## Table of band gap and electron affinity for films with (111) faces that contain hydrogen

Listed here are 6 films with (111) faces that contain hydrogen with their band gap and electron affinity. These are calculated values, obtained with PBEsol in Quantum ESPRESSO, not measurements.

```json
[
  {"crystal": "Ge4H(111)", "crystal structure": "–", "film": "13 Å, H-capped, H at the surface", "band gap (eV)": 0.31, "electron affinity (eV)": 4.1},
  {"crystal": "Na2PtH6(111)", "crystal structure": "Fm-3m", "film": "12.5 Å", "band gap (eV)": 3.62, "electron affinity (eV)": 2.1},
  {"crystal": "Sr3H2F4(111)", "crystal structure": "–", "film": "10 Å, H at the surface", "band gap (eV)": 4.37, "electron affinity (eV)": 1.2},
  {"crystal": "Si3H(111)", "crystal structure": "–", "film": "10 Å, H-capped, H at the surface", "band gap (eV)": 1.01, "electron affinity (eV)": 3.8},
  {"crystal": "Ca2OsH6(111)", "crystal structure": "Fm-3m", "film": "4.1 Å", "band gap (eV)": 2.68, "electron affinity (eV)": 1.1},
  {"crystal": "Ge3H(111)", "crystal structure": "–", "film": "10 Å, H-capped, H at the surface", "band gap (eV)": 0.42, "electron affinity (eV)": 4.0}
]
```

The electron affinity ranges from 1.1 eV for Ca2OsH6(111) to 4.1 eV for Ge4H(111). Broadly, the band gap moves against the electron affinity: a larger electron affinity mostly goes with a smaller band gap. Compare Na2PtH6(111) with Ca2OsH6(111): the electron affinity of Na2PtH6(111) is larger (2.1 eV against 1.1 eV), while its band gap is larger (3.62 eV against 2.68 eV). This runs against the tendency.